# Computed Grüneisen parameter, elastic constant C13 and maximum zone-centre phonon frequency without LO shift for a set of crystals of space group P4/mmm

The table below lists the Grüneisen parameter, elastic constant C13 and maximum zone-centre phonon frequency without LO shift of 10 crystals of space group P4/mmm, all calculated with PBEsol in VASP 6.6.1.

| crystal | Grüneisen parameter at 300 K | C13 (GPa) | max. phonon at Γ, no LO shift (cm⁻¹) |
|---|---|---|---|
| ZrHfC2 | 1.594 | 106.3 | 564 |
| HfTiC2 | 1.672 | 107.6 | 650 |
| ZrHf3N4 | 1.820 | 119.8 | 550 |
| Ti2AlRu | 1.893 | 141.9 | 321 |
| ZnNi | 1.974 | 155.3 | 267 |
| ScInN2 | 2.004 | 127.0 | 507 |
| AlCuPt2 | 2.267 | 184.9 | 264 |
| Cd3SnTe4 | 2.298 | 27.3 | 129 |
| NiCu2Hg | 2.381 | 128.5 | 224 |
| AgRu3 | 2.607 | 191.0 | 208 |

No other crystal in the table reaches the Grüneisen parameter of AgRu3, 2.607, and none falls below that of ZrHfC2, 1.594. Crystals with a larger Grüneisen parameter tend to have a lower maximum zone-centre phonon frequency without LO shift. One pair that goes against it is HfTiC2 and ZrHfC2. Although HfTiC2 has the larger Grüneisen parameter, 1.672 compared with 1.594, its maximum zone-centre phonon frequency without LO shift of 650 cm⁻¹ is higher than the 564 cm⁻¹ of ZrHfC2. ZnNi and ScInN2 have nearly the same Grüneisen parameter, 1.974 and 2.004, yet their maximum zone-centre phonon frequencies without LO shift differ clearly: 267 cm⁻¹ against 507 cm⁻¹.